Listed below are 12 crystals that contain indium together with their density, formation energy and volume per atom. The values come from AM05 calculations performed in SIESTA 5.4.2.

| crystal | structure | density (g/cm³) | formation energy (eV/atom) | volume per atom (Å³) |
|---|---|---|---|---|
| Sc2In | P6_3/mmc | 5.03 | −0.4149 | 22.54 |
| Al2In6SbAs7 | Amm2 | 5.16 | −0.2369 | 27.95 |
| In4Sb2AsP | Pc | 5.36 | −0.1281 | 31.30 |
| Ga3InSb3As | P3m1 | 5.45 | −0.1245 | 29.12 |
| La6MgInC2 | P4/mmm | 5.83 | −0.1669 | 28.40 |
| InTe3 | R3m | 6.82 | −0.0266 | 30.29 |
| GaInO3 | R3c | 6.87 | −1.6967 | 11.25 |
| La6InHgC2 | P4/mmm | 7.09 | −0.2932 | 27.47 |
| AlIn3Pd2 | Cmmm | 7.85 | −0.3909 | 20.61 |
| InAuSb2 | C2/m | 9.42 | 0.0154 | 24.46 |
| Zr2InNiAu | Cmmm | 9.97 | −0.5561 | 18.42 |
| AlIn3Pt2 | Cmmm | 10.23 | −0.4932 | 20.60 |

Crystals with a higher formation energy tend to have a larger volume per atom as well, although the trend is not without exceptions. One departure concerns InAuSb2 and In4Sb2AsP. The formation energy is 0.0154 eV/atom for InAuSb2 and −0.1281 eV/atom for In4Sb2AsP, while the volume per atom is 24.46 Å³ and 31.30 Å³ respectively, so the volume per atom of InAuSb2 is smaller despite the higher formation energy. Of all entries, In4Sb2AsP shows the largest volume per atom (31.30 Å³). At the other end stands GaInO3, with 11.25 Å³.